For 10 selenium vacancies I calculated the gap between filled and empty levels, defect formation energy and maximum shift of a host atom with rev-vdW-DF2, using VASP, and the following table sets out the results.

```json
[
  {"crystal": "WMoSe3S", "crystal structure": "P3m1", "defect": "Se vacancy (site 2 of 3), cell of 23 atoms", "gap between filled and empty levels (eV)": 0.619, "defect formation energy (eV)": 2.927, "max. shift of a host atom (Å)": 0.10},
  {"crystal": "W2TeSe3", "crystal structure": "C2/m", "defect": "Se vacancy (site 3 of 3), cell of 23 atoms", "gap between filled and empty levels (eV)": 0.550, "defect formation energy (eV)": 3.316, "max. shift of a host atom (Å)": 0.12},
  {"crystal": "W2Mo2Se7S", "crystal structure": "Pm", "defect": "Se vacancy (site 4 of 7), cell of 23 atoms", "gap between filled and empty levels (eV)": 0.512, "defect formation energy (eV)": 3.016, "max. shift of a host atom (Å)": 0.09},
  {"crystal": "WMo3Te3Se5", "crystal structure": "P3m1", "defect": "Se vacancy (site 2 of 5), cell of 35 atoms", "gap between filled and empty levels (eV)": 0.323, "defect formation energy (eV)": 3.229, "max. shift of a host atom (Å)": 0.16},
  {"crystal": "GeSb2Te2Se2", "crystal structure": "R3m", "defect": "Se vacancy (next to 3 Ge and 3 Sb), cell of 27 atoms", "gap between filled and empty levels (eV)": 0.065, "defect formation energy (eV)": 1.870, "max. shift of a host atom (Å)": 0.15},
  {"crystal": "MoTeSe", "crystal structure": "P-6m2", "defect": "Se vacancy, cell of 23 atoms", "gap between filled and empty levels (eV)": 0.041, "defect formation energy (eV)": 3.419, "max. shift of a host atom (Å)": 0.04},
  {"crystal": "WMo3Te6Se2", "crystal structure": "Pmm2", "defect": "Se vacancy, cell of 23 atoms", "gap between filled and empty levels (eV)": 0.000, "defect formation energy (eV)": 3.306, "max. shift of a host atom (Å)": 0.08},
  {"crystal": "GeSnSe2S2", "crystal structure": "C2/m", "defect": "Se vacancy, cell of 35 atoms", "gap between filled and empty levels (eV)": 0.000, "defect formation energy (eV)": 0.993, "max. shift of a host atom (Å)": 0.35},
  {"crystal": "Mo2Te2SeS", "crystal structure": "P3m1", "defect": "Se vacancy (site 1 of 2), cell of 35 atoms", "gap between filled and empty levels (eV)": 0.000, "defect formation energy (eV)": 3.259, "max. shift of a host atom (Å)": 0.11},
  {"crystal": "SnSe2", "crystal structure": "CdI2 type", "defect": "Se vacancy, cell of 26 atoms", "gap between filled and empty levels (eV)": 0.000, "defect formation energy (eV)": 1.324, "max. shift of a host atom (Å)": 0.22}
]
```

If I compare two crystals from the table, the one with the higher defect formation energy more often than not has the smaller maximum shift of a host atom. I would point to the Se vacancy in W2TeSe3 and the Se vacancy in W2Mo2Se7S as a case that goes against this. Although the Se vacancy in W2TeSe3 has the higher defect formation energy (3.316 eV, compared with 3.016 eV), its maximum shift of a host atom (0.12 Å) is larger than that of the Se vacancy in W2Mo2Se7S (0.09 Å). At one end of the range in maximum shift of a host atom stands the Se vacancy in GeSnSe2S2 with 0.35 Å, at the other the Se vacancy in MoTeSe with 0.04 Å. If I average the maximum shift of a host atom over the 6 crystals that contain molybdenum, I get 0.10 Å. For the rest the mean is 0.21 Å.

I treat all defects as neutral, with energies referred to atoms exchanged with the pure elements.